Listed below are the formation energy and mean nearest-neighbour distance of 9 crystals of space group I4/mmm, as calculated with PET-OMat-S in UPET. The column of mean atomic masses is given by the formula of each crystal rather than by the calculations.

| crystal | mean atomic mass (u) | formation energy (eV/atom) | mean nearest-neighbour distance (Å) |
|---|---|---|---|
| Fe2Ni5Pd | 63.9 | -0.06 | 2.5446 |
| CaNi2As2 | 61.5 | -0.66 | 2.5241 |
| ZrGa8 | 72.1 | -0.09 | 2.8893 |
| YNi2Si2 | 52.5 | -0.86 | 2.4524 |
| BaLi2Ga2 | 58.1 | -0.29 | 2.7957 |
| Al8CoNiPt2Ru4 | 70.5 | -0.78 | 2.5781 |
| Sn2Pb2TeSe3 | 127.0 | -0.44 | 3.0743 |
| Cs2InBiBr4Cl2 | 98.0 | -1.42 | 3.1010 |
| Cu2Ru | 76.1 | 0.24 | 2.5524 |

- In most cases, the mean nearest-neighbour distance is larger where the mean atomic mass is higher.
- Counter to the trend, Fe2Ni5Pd shows a mean nearest-neighbour distance of 2.5446 Å, which is smaller than the 2.7957 Å found for BaLi2Ga2, even though Fe2Ni5Pd has the higher mean atomic mass (63.9 u against 58.1 u).
- The largest mean nearest-neighbour distance in the table is found for Cs2InBiBr4Cl2 (3.1010 Å), and the smallest mean nearest-neighbour distance for YNi2Si2 (2.4524 Å).

Whether all of these crystals can be made is not shown by calculations of this kind, and several exist only on paper.